The table covers 12 point defects in crystals that contain aluminium. Its columns give the density of states near the Fermi level and substitution energy, as calculated with PBEsol in SIESTA.

| crystal | crystal structure | defect | DOS within 0.4 eV of the Fermi level (states/eV per atom) | substitution energy (eV) |
|---|---|---|---|---|
| NaAlSi | P4/nmm | Zn-doped, +0.75% biaxial strain in the (001) plane, cell of 24 atoms | 0.193 | 0.34 |
| AlAgTe2 | P3m1 | Hg-doped, cell of 36 atoms | 0.200 | −0.10 |
| Al6CoNiCu2 | P3m1 | Cd-doped, cell of 30 atoms | 0.218 | 1.27 |
| Al2CuAu | P2_1/m | Cd-doped, cell of 32 atoms | 0.230 | 1.08 |
| MnAl6 | Cmcm | Ru-doped, cell of 28 atoms | 0.299 | −1.05 |
| BaAl4 | I4/mmm | Si-doped, −1.5% biaxial strain in the (001) plane, cell of 25 atoms | 0.347 | −0.11 |
| TiTaAl4 | Amm2 | Zn-doped, cell of 36 atoms | 0.425 | 0.01 |
| AlGaMo6 | Pm-3 | Cd-doped, cell of 32 atoms | 0.442 | 2.04 |
| NbAl12 | Im-3 | Ga-doped, cell of 26 atoms | 0.457 | −0.05 |
| TiAl3Cu | P3m1 | Ag-doped, cell of 30 atoms | 0.572 | 0.55 |
| Ti3Al8Mo | Imm2 | Cd-doped, cell of 24 atoms | 0.574 | 0.77 |
| AlCoAg | P3m1 | Pb-doped, cell of 27 atoms | 0.786 | 0.72 |

Among these crystals, the density of states near the Fermi level is highest for Pb-doped AlCoAg and lowest for Zn-doped NaAlSi. The values are 0.786 states/eV per atom and 0.193 states/eV per atom. Knowing the substitution energy of a crystal in this table says little about its density of states near the Fermi level. The 3 crystals that contain titanium have a mean density of states near the Fermi level of 0.524 states/eV per atom. The others have a mean of 0.352 states/eV per atom.

The energies refer to neutral defects, with atoms exchanged with the pure elements.